This memo reports formation energy and maximum zone-centre phonon frequency without LO shift for 13 crystals that contain nitrogen. All values come from PBEsol calculations in VASP.

```
crystal   structure  formation energy (eV/atom)  max. phonon at Γ, no LO shift (cm⁻¹)
NbNO5        P4/nmm                      -1.230                                  1032
ScAl5N6        P3m1                      -1.484                                   829
LiTi2N3        Cmcm                      -1.494                                   790
ScAlN2         C2/m                      -1.630                                   712
YScBN3         P3m1                      -0.726                                   703
ZrHfN2F2      P-4m2                      -2.447                                   656
CrMoN2        P-3m1                      -0.656                                   650
MoN        P6_3/mmc                      -0.632                                   614
ScIn5N6       P-4m2                      -0.300                                   608
Y2InN3         Immm                      -1.200                                   510
In4AsP2N        R3m                      -0.016                                   498
In5P3N2        Imm2                      -0.033                                   493
In4As2PN         Cm                      -0.021                                   451
```

- The formation energy ranges from -2.447 eV/atom for ZrHfN2F2 up to -0.016 eV/atom for In4AsP2N.
- The formation energy and the maximum zone-centre phonon frequency without LO shift mostly move in opposite directions across the table.
- The trend fails for NbNO5 against ZrHfN2F2: NbNO5 leads in formation energy (-1.230 eV/atom against -2.447 eV/atom), but its maximum zone-centre phonon frequency without LO shift is higher (1032 cm⁻¹ against 656 cm⁻¹).
- The tendency also fails for ScAl5N6 relative to ScAlN2. The formation energy of ScAl5N6 is higher, at -1.484 eV/atom against -1.630 eV/atom, but its maximum zone-centre phonon frequency without LO shift is higher, at 829 cm⁻¹ against 712 cm⁻¹.
- The 3 crystals that contain phosphorus have a mean formation energy of -0.023 eV/atom, the others -1.180 eV/atom.